Crystals that contain oxygen, effective hole mass and effective electron mass

For 10 crystals that contain oxygen, effective hole mass and effective electron mass were calculated with MS2 in VASP, and the table gives the results. All calculations use structures relaxed with PBEsol.

```
crystal            hole mass (mₑ)  electron mass (mₑ)
ScAlO3 (R3c)                  1.1               3.512
NiO (R-3m)                    0.8               1.011
CaCdC2O6 (R-3)                2.0               0.796
Li2NbBiO6 (R-3)               2.0               0.631
CdCO3 (R-3c)                  1.7               0.561
Hf3GeO8 (C2/m)                2.0               0.526
SiGe2SnO8 (P1)                3.4               0.496
LuYSi2O7 (C2)                 2.5               0.487
HfSi2SnO8 (I-4m2)             2.3               0.412
HfSi2GeO8 (I-4m2)             2.0               0.372
```

The effective electron mass is largest for ScAlO3 and smallest for HfSi2GeO8. Effective hole mass and effective electron mass tend to move in opposite directions in this table. The tendency fails for SiGe2SnO8 and HfSi2GeO8: effective hole mass 3.4 mₑ against 2.0 mₑ, effective electron mass 0.496 mₑ against 0.372 mₑ. The crystal with the larger effective hole mass, SiGe2SnO8, has the larger effective electron mass.